### Calculated elastic constant C12, maximum zone-centre phonon frequency without LO shift and elastic constant C33 of crystals that contain strontium

This table covers 14 crystals that contain strontium. The columns give elastic constant C12, maximum zone-centre phonon frequency without LO shift and elastic constant C33, calculated with MACE-MPA-0 in MACE.

\begin{tabular}{lrrrr}
\hline
crystal & structure & C12 (GPa) & max. phonon at Γ, no LO shift (cm⁻¹) & C33 (GPa) \\
\hline
SrSi2 & I4/mmm & 27.88 & 491.99 & 143 \\
SrCeO3 & P3m1 & 115.15 & 492.34 & 111 \\
K5Sr2Bi3 & I4/mmm & 12.04 & 118.64 & 17 \\
BaSrZn2Ge2 & P-6m2 & 30.15 & 167.02 & 64 \\
Sr4Sb2O & I4/mmm & 19.92 & 257.61 & 78 \\
Sr2VBiO6 & P4/mmm & 54.75 & 664.14 & 256 \\
Sr2TiOsS6 & I4/m & 58.70 & 393.28 & 102 \\
Sr2HfTiO6 & P4mm & 99.93 & 789.34 & 180 \\
SrCaSb & I4/mmm & 20.05 & 198.03 & 80 \\
Sr2Au2AsP & P-6m2 & 45.80 & 175.54 & 75 \\
SrNb2SnO6 & P4/mmm & 117.57 & 546.48 & 294 \\
Sr3NbGaO7 & I4mm & 72.95 & 715.82 & 84 \\
Ba2SrTi3O9 & P-3m1 & 104.11 & 743.17 & 329 \\
SrAlSn & P6\_3/mmc & 33.97 & 270.97 & 50 \\
\hline
\end{tabular}

The maximum zone-centre phonon frequency without LO shift is highest for Sr2HfTiO6 (789.34 cm⁻¹) and lowest for K5Sr2Bi3 (118.64 cm⁻¹). A higher elastic constant C33 mostly goes with a higher maximum zone-centre phonon frequency without LO shift. SrSi2 does not follow this. Its elastic constant C33 is higher than that of Sr3NbGaO7, 143 GPa against 84 GPa. Yet its maximum zone-centre phonon frequency without LO shift is lower: 491.99 cm⁻¹ against 715.82 cm⁻¹. 7 crystals contain oxygen. Their mean maximum zone-centre phonon frequency without LO shift is 601.27 cm⁻¹. For the others it is 259.35 cm⁻¹.